We report layer spacing, energy above the bulk and mean nearest-neighbour distance of 13 sheets that contain tellurium, all computed with MACE-MPA-0+D3(BJ) using MACE.

| crystal | form | layer spacing (Å) | energy above the bulk (J/m²) | mean nearest-neighbour distance (Å) |
|---|---|---|---|---|
| CaAsTe3 | 2 layers | 6.911 | 0.412 | 2.715 |
| Al2TeSe | 2 layers | 8.211 | 0.253 | 2.538 |
| Bi2Te3 | 2 layers | 10.236 | 0.483 | 3.097 |
| Mo4Te2SeS5 | 2 layers | 6.594 | 0.522 | 2.471 |
| Ga3In3TeSe5 | 2 layers | 8.329 | 0.294 | 2.552 |
| Sc2Te3 | 3 layers | 10.043 | 0.407 | 2.866 |
| CrGeTe3 | 2 layers | 6.624 | 0.493 | 2.596 |
| Bi2TeSe2 | 3 layers | 9.756 | 0.390 | 2.949 |
| InSbTe2S | 2 layers | 9.710 | 0.455 | 2.849 |
| Bi2Sb2Te4SeS | 3 layers | 9.760 | 0.445 | 2.948 |
| GaTlTeSe | 4 layers | 8.554 | 0.446 | 2.632 |
| Bi5SbTe8Se | 2 layers | 10.167 | 0.465 | 3.056 |
| In2TeSe | 3 layers | 8.677 | 0.307 | 2.756 |

Among these crystals, Bi2Te3 shows the largest mean nearest-neighbour distance and Mo4Te2SeS5 the smallest, with 3.097 Å and 2.471 Å. Where the layer spacing is larger, the mean nearest-neighbour distance is usually larger too. Compared with CrGeTe3, Al2TeSe has a larger layer spacing, 8.211 Å against 6.624 Å, but a smaller mean nearest-neighbour distance, 2.538 Å against 2.596 Å.